The table lists the density and volume per atom of 15 crystals of space group P2_13, calculated with PBE in VASP. Values of the mean atomic mass were taken from the formula of each crystal rather than from the calculations.

```
crystal,mean atomic mass (u),density (g/cm³),volume per atom (Å³)
ZnC,39,6.0,10.7
SrB,49,3.5,23.0
ZnAu,131,13.3,16.4
FeSi,42,6.3,11.0
WBi,196,15.6,21.0
SiO,22,2.7,13.6
MgPt,110,11.1,16.5
MoSb,109,9.6,18.9
Ti,48,4.6,17.3
RuBi,155,12.9,19.9
Ga,70,6.2,18.7
Zn,65,7.1,15.2
BO,13,1.9,11.6
PdBr,93,6.0,25.6
MnSi,42,6.0,11.5
```

In general, a larger volume per atom went together with a higher mean atomic mass, although not in every case. One deviation concerned SrB and ZnAu. Although SrB had the larger volume per atom, with 23.0 Å³ against 16.4 Å³, its mean atomic mass (49 u) was lower than that of ZnAu (131 u). Of the crystals listed, PdBr had the largest volume per atom (25.6 Å³) and ZnC the smallest (10.7 Å³). A mean volume per atom of 12.0 Å³ was found for the 3 crystals that contain silicon, and one of 17.9 Å³ for the rest.